Computed longitudinal speed of sound, Debye temperature and bulk modulus of crystals of space group Cm

The table that follows gives calculated values of longitudinal speed of sound, Debye temperature and bulk modulus for 14 crystals of space group Cm. All calculations were run in MACE 0.3.16 with MACE-MPA-0.

| crystal | longitudinal speed of sound (km/s) | elastic Debye temperature (K) | bulk modulus (GPa) |
|---|---|---|---|
| Ba3SrI4O2 | 2.686 | 136 | 23 |
| Ge3TeSeS | 3.218 | 203 | 30 |
| GaIn5Sb3As3 | 3.636 | 199 | 45 |
| GaIn5SbAs5 | 3.868 | 219 | 50 |
| Al2Ga3InSb4As2 | 4.202 | 250 | 52 |
| Al3Sb3As4P2 | 4.239 | 247 | 54 |
| AlGa4As5 | 4.866 | 307 | 68 |
| Al5Ga3As7P | 5.589 | 347 | 78 |
| Ni3Sn2Bi2 | 3.516 | 224 | 79 |
| Mg3Zn2HgO6 | 5.320 | 357 | 105 |
| Ta4Nb2O15 | 5.041 | 365 | 112 |
| NiPd6PtSi4Ge4 | 4.747 | 324 | 130 |
| ScAl2InO6 | 7.139 | 527 | 155 |
| Nb4CN3 | 8.206 | 621 | 354 |

- The bulk modulus ranges from 23 GPa for Ba3SrI4O2 to 354 GPa for Nb4CN3.
- A higher bulk modulus generally goes along with a higher Debye temperature in this table.
- A comparison of Ni3Sn2Bi2 with Al2Ga3InSb4As2 runs the other way. With 79 GPa against 52 GPa, the bulk modulus of Ni3Sn2Bi2 is higher, while its Debye temperature, 224 K against 250 K, is lower.
- In the case of NiPd6PtSi4Ge4 and Mg3Zn2HgO6, the trend fails as well. With 130 GPa, the bulk modulus of NiPd6PtSi4Ge4 is higher than that of Mg3Zn2HgO6 (105 GPa), whereas the Debye temperature of NiPd6PtSi4Ge4, at 324 K, is lower than the 357 K of Mg3Zn2HgO6.